### Computed maximum atomic spin moment, density of states near the Fermi level and degree of spin polarisation near the Fermi level across crystals that contain oxygen

Calculations with LDA in Quantum ESPRESSO 7.5 give the maximum atomic spin moment, density of states near the Fermi level and degree of spin polarisation near the Fermi level shown here. The set holds 9 crystals that contain oxygen. The geometry was not relaxed here. That step used PBEsol beforehand. One column is different. The mean atomic mass comes from the formula, not from the calculations.

<table>
<tr><th>crystal</th><th>structure</th><th>mean atomic mass (u)</th><th>max. spin moment of an atom (μB)</th><th>DOS within 0.2 eV of the Fermi level (states/eV per atom)</th><th>degree of spin polarisation (%)</th></tr>
<tr><td>V2AlGaO6</td><td>R3</td><td>29.5</td><td>1.0</td><td>0.59</td><td>4.58</td></tr>
<tr><td>ScMnO3</td><td>P6_3/mmc</td><td>29.6</td><td>2.9</td><td>0.14</td><td>29.98</td></tr>
<tr><td>MgCuO2</td><td>P3m1</td><td>30.0</td><td>0.2</td><td>0.70</td><td>9.17</td></tr>
<tr><td>BaZrFe2O6</td><td>P4/mmm</td><td>43.6</td><td>1.9</td><td>0.53</td><td>61.19</td></tr>
<tr><td>SrLa2FeO6</td><td>R-3</td><td>51.7</td><td>1.6</td><td>0.56</td><td>100.00</td></tr>
<tr><td>CdCuO2</td><td>P3m1</td><td>52.0</td><td>0.4</td><td>0.66</td><td>24.96</td></tr>
<tr><td>BaHfFe2O6</td><td>P4/mmm</td><td>52.4</td><td>1.7</td><td>0.52</td><td>50.75</td></tr>
<tr><td>Ba2VSbO6</td><td>Fm-3m</td><td>54.3</td><td>1.4</td><td>0.60</td><td>97.96</td></tr>
<tr><td>Ba2CoWO6</td><td>Fm-3m</td><td>61.3</td><td>2.5</td><td>0.46</td><td>99.96</td></tr>
</table>

Degree of spin polarisation near the Fermi level spans from 4.58 % for V2AlGaO6 to 100.00 % for SrLa2FeO6. So SrLa2FeO6 has the highest degree of spin polarisation near the Fermi level and V2AlGaO6 the lowest degree of spin polarisation near the Fermi level. As a rule, a higher mean atomic mass goes with a higher degree of spin polarisation near the Fermi level. Some crystals may not follow it.

One exception is CdCuO2 compared with BaZrFe2O6. The mean atomic mass of CdCuO2 is higher (52.0 u against 43.6 u). Its degree of spin polarisation near the Fermi level, 24.96 %, is still lower than the 61.19 % of BaZrFe2O6. A similar mean atomic mass does not mean a similar degree of spin polarisation near the Fermi level. SrLa2FeO6 and CdCuO2 show this: 51.7 u and 52.0 u, but 100.00 % and 24.96 %.